The table lists distance to the site's neighbours and change in volume per atom for 13 zinc-doped crystals. I calculated every value with MACE-MPA-0, running MACE.

\begin{tabular}{lrrrr}
\hline
crystal & crystal structure & defect & mean distance to neighbours (Å) & change in volume (\%) \\
\hline
LiIn3 & Cu3Au type & Zn-doped, cell of 32 atoms & 3.150 & -1.581 \\
Ti4AlCdC2 & P-6m2 & Zn-doped, cell of 32 atoms & 2.977 & 0.189 \\
BaMgAgGe2 & I-4m2 & Zn-doped, cell of 45 atoms & 2.741 & 0.163 \\
Co3PtSi4 & R3 & Zn-doped, cell of 32 atoms & 2.649 & 1.675 \\
In4Sb3P & P-43m & Zn-doped, cell of 32 atoms & 2.633 & -1.601 \\
Co4Si3Ge & R3 & Zn-doped, cell of 32 atoms & 2.617 & 1.629 \\
Fe2As & P4/nmm & Zn-doped, cell of 24 atoms & 2.582 & 1.190 \\
HgSe & P3\_221 & Zn-doped, cell of 24 atoms & 2.504 & -1.276 \\
AlP & wurtzite & Zn-doped, cell of 36 atoms & 2.392 & 0.476 \\
SnS & Pnma & Zn-doped, cell of 32 atoms & 2.288 & 0.033 \\
Al2PN & P3m1 & Zn-doped, cell of 36 atoms & 2.227 & -0.147 \\
GaIn3O6 & R3 & Zn-doped, cell of 40 atoms & 2.206 & -0.842 \\
CoCuO4 & Cmmm & Zn-doped, cell of 24 atoms & 2.016 & 1.367 \\
\hline
\end{tabular}

- In terms of distance to the site's neighbours, the range runs from 2.016 Å for Zn-doped CoCuO4 up to 3.150 Å for Zn-doped LiIn3.
- As far as this table goes, knowing the distance to the site's neighbours tells you little about the change in volume per atom.
- Take Zn-doped In4Sb3P and Zn-doped Co4Si3Ge. Their distance to the site's neighbours is almost equal (2.633 Å against 2.617 Å), while their change in volume per atom differs clearly (-1.601 % against 1.629 %).